# Worked example: minimum direct gaps of crystals of three elements

In this exercise we work with 17 crystals of three elements, whose minimum direct gaps were computed at the PBEsol level in GPAW. The crystal structures used here had previously been relaxed with r2SCAN. Mean atomic masses need no calculation of this kind, since they follow from the formula.

| crystal | structure | mean atomic mass (u) | minimum direct gap (eV) |
|---|---|---|---|
| BiSeI | Pnma | 138.3 | 1.5 |
| BiBrO | Pnma | 101.6 | 2.8 |
| Al2Ga3Sb5 | Imm2 | 87.2 | 0.5 |
| CsFeS2 | Immm | 63.2 | 0.9 |
| ZrHfO4 | P2_1 | 55.6 | 3.7 |
| WMoO6 | P2_1 | 47.0 | 1.2 |
| AlGa4P5 | Imm2 | 46.1 | 1.6 |
| HfSiO4 | Ima2 | 45.1 | 4.6 |
| HfSiO4 | F-43m | 45.1 | 4.9 |
| GaAlP2 | P-4m2 | 39.7 | 1.6 |
| TiSnO4 | I-4m2 | 38.4 | 2.6 |
| SiGe3O8 | C2/m | 31.2 | 2.3 |
| SiGeO4 | P2/c | 27.5 | 3.2 |
| CaTi2O5 | Cmcm | 27.0 | 2.9 |
| MgTiO3 | R3c | 24.0 | 3.6 |
| Si2GeC5 | Cm | 23.6 | 1.7 |
| FeBO3 | R-3c | 22.9 | 0.6 |

Of all entries, HfSiO4 (F-43m) shows the largest minimum direct gap (4.9 eV), while Al2Ga3Sb5 shows the smallest (0.5 eV). Plotted against each other, minimum direct gap and mean atomic mass would show no clear trend in this table.